### Results for crystals that contain molybdenum: density of states near the Fermi level, density and volume per atom

The density of states near the Fermi level, density and volume per atom of 6 crystals that contain molybdenum are listed below. They were computed with the unnamed code, using HSE03. The mean atomic mass follows directly from the formula. No calculation is needed for it.

```
crystal,structure,mean atomic mass (u),DOS within 0.2 eV of the Fermi level (states/eV per atom),density (g/cm³),volume per atom (Å³)
Ti2Pd3MoGe3,Amm2,80.98,0.56,8.8,15.32
TiMo3,Immm,83.93,0.50,9.0,15.45
VMo3,Immm,84.70,0.39,9.5,14.80
NbMo3,Immm,95.19,0.39,9.9,15.95
HfMo2N,Cmmm,96.10,0.59,11.1,14.40
WMo3,Immm,117.92,0.46,12.6,15.53
```

At the top of the range in density stands WMo3, with 12.6 g/cm³. At the bottom stands Ti2Pd3MoGe3, with 8.8 g/cm³. Ranking the crystals by density gives exactly the same order as ranking them by mean atomic mass.